Degree of spin polarisation near the Fermi level and net spin moment per atom of crystals that contain manganese

Below are degree of spin polarisation near the Fermi level and net spin moment per atom for 8 crystals that contain manganese. These are calculated values, obtained with PBE in CP2K. Relaxation of the structures was done earlier with LDA, not with the method used here. The atomic mass column is taken from the formula. It was not calculated.

| crystal | mean atomic mass (u) | degree of spin polarisation (%) | net moment per atom (μB) |
|---|---|---|---|
| Ta2MnFe (P4/mmm) | 118.17 | 55.8 | 0.19 |
| MnPt3 (Cu3Au type) | 160.04 | 27.3 | 1.06 |
| Mn6ZnCuN2 (P4/mmm) | 48.66 | 19.8 | 0.90 |
| Mn6ZnInN2 (P4/mmm) | 53.78 | 17.9 | 0.80 |
| La2TiMnO6 (Fm-3m) | 47.66 | 90.7 | 0.11 |
| Ba2TiMnO6 (P4/mmm) | 47.35 | 93.5 | 0.30 |
| TiMnPb2O6 (P4/mmm) | 61.32 | 85.5 | 0.30 |
| MnZn2Ni (P4/mmm) | 61.10 | 41.2 | 0.70 |

- MnPt3 and La2TiMnO6 mark the two ends of the net spin moment per atom range. The value is 1.06 μB for MnPt3 and 0.11 μB for La2TiMnO6.
- The degree of spin polarisation near the Fermi level and the net spin moment per atom tend to move in opposite directions in this table.
- An exception: MnPt3 has a higher degree of spin polarisation near the Fermi level than Mn6ZnInN2 (27.3 % against 17.9 %), yet its net spin moment per atom of 1.06 μB is larger than the 0.80 μB of Mn6ZnInN2.
- Splitting the table, the 3 crystals that contain oxygen average 0.24 μB in net spin moment per atom. The others average 0.73 μB.